**Crystals that contain lead, formation energy and maximum atomic spin moment**

For 12 crystals that contain lead, the table gives the formation energy and maximum atomic spin moment as calculated with PBEsol in VASP 6.6.1. Unlike the other columns, the mean atomic mass is fixed by the chemical formula.

```
crystal                 mean atomic mass (u)  formation energy (eV/atom)  max. spin moment of an atom (μB)
Ca2RuPbO6 (P4/mmm)                     48.44                     -1.6090                             1.579
ZrTi2PbO6 (I-42m)                      49.02                     -2.6215                             0.404
K4MoPbCl12 (R-3m)                      49.16                     -1.3798                             1.494
Rb4MoPbCl12 (R-3m)                     59.47                     -1.4156                             1.497
NbRuPb2O6 (I4/m)                       70.44                     -1.6839                             0.749
TaFePb2O6 (Pmna)                       74.72                     -1.8381                             3.317
Ta2FeRuPb4O12 (I4/mmm)                 76.98                     -1.7895                             3.716
Co3NiSiPb (P3m1)                       78.46                      0.0389                             0.801
Ti5NiPb2B (Amm2)                       80.36                     -0.2135                             0.269
ZnCoCu4Pb2Se8 (Amm2)                   89.04                     -0.2339                             1.143
ZnFeNiPb (P4mm)                        96.78                      0.2777                             2.594
FePb2N2 (I4/mmm)                       99.65                      0.5924                             2.782
```

Sorting by the mean atomic mass does not give any clear pattern in the maximum atomic spin moment.